Listed here are 14 point defects in crystals that contain gallium together with their outward shift of the neighbours, maximum shift of a host atom and defect formation energy, each obtained from a PET-MAD-S 1.6 calculation in UPET.

| crystal | crystal structure | defect | mean outward shift of neighbours (Å) | max. shift of a host atom (Å) | defect formation energy (eV) |
|---|---|---|---|---|---|
| AlGa3O6 | R3 | Al-on-Ga antisite (site 3 of 3), cell of 40 atoms | -0.050 | 0.1 | -2.966 |
| AlGa2In2As5 | R3m | Al-on-In antisite (site 2 of 2), cell of 30 atoms | -0.138 | 0.1 | -0.591 |
| GaAlSb2 | Cm | Al-on-Ga antisite (site 1 of 3), cell of 36 atoms | 0.004 | 0.0 | -0.065 |
| Be2AlGaIr4 | R-3m | Be-on-Ga antisite, cell of 32 atoms | -0.055 | 0.1 | 0.058 |
| Al4GaSbAs4 | R3m | Ga-on-Al antisite (site 3 of 4), cell of 40 atoms | 0.005 | 0.0 | 0.348 |
| LiMg2Ga | Heusler | Li-on-Ga antisite, cell of 32 atoms | -0.029 | 0.0 | 0.875 |
| ScAl2GaSe6 | R3 | Ga-on-Al antisite (site 1 of 2), cell of 40 atoms | 0.023 | 0.0 | 1.121 |
| Ga2AsN | P-4m2 | Ga vacancy, cell of 31 atoms | 0.330 | 0.5 | 1.567 |
| GaSb | zinc blende | Ga vacancy, cell of 31 atoms | -0.299 | 0.3 | 1.810 |
| AlGa4As5 | Cm | As-on-Ga antisite (site 4 of 4), cell of 30 atoms | 0.087 | 0.1 | 2.206 |
| Ga2TeS2 | I4_1md | Te vacancy, cell of 39 atoms | -0.409 | 0.5 | 2.480 |
| Al2GaInSe6 | Pm | Se vacancy (site 5 of 6), cell of 29 atoms | 0.022 | 0.9 | 4.030 |
| Al5Ga2As7 | C2 | As vacancy (site 2 of 4), cell of 27 atoms | -0.169 | 0.4 | 4.064 |
| AlGa2As3 | P3m1 | Al vacancy (site 1 of 2), cell of 35 atoms | -0.099 | 0.2 | 4.275 |

Of all entries, the Te vacancy in Ga2TeS2 has the smallest outward shift of the neighbours at -0.409 Å, and the Ga vacancy in Ga2AsN the largest at 0.330 Å. The maximum shift of a host atom does not follow the outward shift of the neighbours in any clear way here. Each defect is taken as neutral, and its energy is computed for atoms exchanged with the pure elements.